The table below lists the maximum atomic spin moment and maximum gap near the Fermi level of 6 point defects in crystals that contain zinc, calculated at the PBE+U level with SIESTA. The geometries were taken from earlier relaxations performed with PBE.

| crystal | crystal structure | defect | max. spin moment of an atom (μB) | max. gap near the Fermi level (eV) |
|---|---|---|---|---|
| MnZnF4 | Cmmm | Mn vacancy, cell of 23 atoms | 4.735 | 2.288 |
| Mn3Zn2O8 | P6_3mc | Al-doped, cell of 26 atoms | 3.326 | 0.825 |
| ZnBeO2 | I-42d | Cu-doped, cell of 32 atoms | 0.552 | 1.399 |
| V2Zn3O8 | Cmce | Ga-doped, cell of 26 atoms | 0.445 | 2.523 |
| V2ZnO6 | C2 | Hf-doped, cell of 36 atoms | 0.395 | 2.561 |
| TiZnO3 | Pna2_1 | Al-doped, cell of 40 atoms | 0.156 | 3.245 |

The maximum gap near the Fermi level tends to decrease as the maximum atomic spin moment increases, so that crystals whose maximum atomic spin moment is larger mostly show a smaller maximum gap near the Fermi level. For the Mn vacancy in MnZnF4 and Al-doped Mn3Zn2O8 the tendency does not hold. With 4.735 μB, the maximum atomic spin moment of the Mn vacancy in MnZnF4 is larger than the 3.326 μB of Al-doped Mn3Zn2O8, yet its maximum gap near the Fermi level, 2.288 eV, is larger than 0.825 eV. The maximum atomic spin moment ranges from 0.156 μB for Al-doped TiZnO3 to 4.735 μB for the Mn vacancy in MnZnF4.